This table gives the minimum direct gap and electron affinity of 8 films with (110) faces. All values were calculated with RPBE using VASP. Before these calculations, I relaxed all structures with PBE.

| crystal | crystal structure | film | minimum direct gap (eV) | electron affinity (eV) |
|---|---|---|---|---|
| KCl(110) | – | 11 Å, K at the surface | 4.29 | 1.405 |
| BeSiN2(110) | I-42d | 7.2 Å | 2.55 | 3.580 |
| CdTe(110) | zinc blende | 7.0 Å | 1.55 | 3.652 |
| ScN(110) | rock salt | 6.4 Å | 1.18 | 2.315 |
| PbSe(110) | rock salt | 13.2 Å | 1.04 | 3.567 |
| HfSiO4(110) | F-43m | 11.7 Å | 0.71 | 4.699 |
| InN(110) | zinc blende | 10.7 Å | 0.45 | 4.612 |
| InBi(110) | zinc blende | 9.7 Å | 0.19 | 3.849 |

Of the crystals in the table, HfSiO4(110) has the largest electron affinity (4.699 eV) and KCl(110) the smallest (1.405 eV). In general, the minimum direct gap is smaller where the electron affinity is larger, though not in every case. For BeSiN2(110) and ScN(110), the trend is reversed: BeSiN2(110) has the larger electron affinity of the two (3.580 eV and 2.315 eV), but the minimum direct gap of BeSiN2(110) (2.55 eV) is larger than that of ScN(110) (1.18 eV).